Calculated work function, mean nearest-neighbour distance and density of states near the Fermi level (method r2SCAN, code unnamed) are tabulated for 9 films that contain silicon.

```
crystal	crystal structure	film	work function (eV)	mean nearest-neighbour distance (Å)	DOS within 0.2 eV of the Fermi level (states/eV per atom)
ZrTi2Ta3Si6(100)	–	10 Å, Zr at the surface	3.8	2.58	0.544
TiTaSi4(110)	–	8 Å, Si at the surface	4.2	2.51	0.489
NiSi(001)	–	14 Å, Ni at the surface	4.5	2.26	0.385
HfCo2Si2(100)	I4/mmm	5.5 Å	4.6	2.31	0.945
NiPdSi2(001)	P2_1/m	17.8 Å	4.7	2.31	0.347
Ni3Si(311)	Cu3Au type	7.3 Å	4.7	2.32	0.891
NiPt3Si4(010)	P2_1/m	5.3 Å	4.8	2.31	0.423
MoSiC2(11-20)	P6_3mc	6.2 Å	4.8	1.86	0.310
Si3C(11-20)	–	8 Å, Si at the surface	4.8	1.99	0.262
```

Across the table, mean nearest-neighbour distance and density of states near the Fermi level largely rise together. TiTaSi4(110) has a larger mean nearest-neighbour distance than HfCo2Si2(100), 2.51 Å against 2.31 Å, but a lower density of states near the Fermi level, 0.489 states/eV per atom against 0.945 states/eV per atom. This runs against the trend. For Ni3Si(311) and NiPt3Si4(010) the mean nearest-neighbour distance nearly matches (2.32 Å, 2.31 Å), while the density of states near the Fermi level clearly does not (0.891 states/eV per atom, 0.423 states/eV per atom).